Computed values of volume per atom, Fermi velocity and density of states near the Fermi level for crystals that contain platinum

The table lists the volume per atom, Fermi velocity and density of states near the Fermi level of 13 crystals that contain platinum, all calculated with PBEsol in VASP 6.6.1.

| crystal | volume per atom (Å³) | mean Fermi velocity (×10⁵ m/s) | DOS within 0.2 eV of the Fermi level (states/eV per atom) |
|---|---|---|---|
| LiPtSi (half-Heusler) | 15.19 | 8.35 | 0.44 |
| MnAlAgPt (F-43m) | 14.78 | 6.29 | 0.46 |
| CuPtIr (P3m1) | 13.65 | 3.38 | 1.29 |
| NbAl2Pt (I-4m2) | 15.44 | 3.28 | 0.78 |
| Pt2Rh (I4/mmm) | 14.51 | 3.70 | 1.88 |
| LiZn2Pt (Heusler) | 13.60 | 10.14 | 0.30 |
| NiPt2Rh (P3m1) | 13.76 | 2.89 | 1.69 |
| LuPtSn2 (P4/mmm) | 20.56 | 6.99 | 0.47 |
| Mn2FePt (F-43m) | 12.52 | 1.89 | 1.18 |
| FePt (I4_1/amd) | 13.45 | 3.04 | 0.89 |
| NiPt (P-3m1) | 13.09 | 2.31 | 1.89 |
| PtGeTeSe (P4/mmm) | 20.75 | 10.00 | 0.37 |
| AlCoPt (half-Heusler) | 15.82 | 2.22 | 1.30 |

Crystals with a higher Fermi velocity mostly had a lower density of states near the Fermi level. Pt2Rh and Mn2FePt went against this. With a Fermi velocity of 3.70 ×10⁵ m/s, Pt2Rh exceeded Mn2FePt, at 1.89 ×10⁵ m/s, yet the density of states near the Fermi level of Pt2Rh was 1.88 states/eV per atom and thus higher than the 1.18 states/eV per atom of Mn2FePt. Of the crystals in the table, NiPt had the highest density of states near the Fermi level, at 1.89 states/eV per atom, and LiZn2Pt the lowest, at 0.30 states/eV per atom.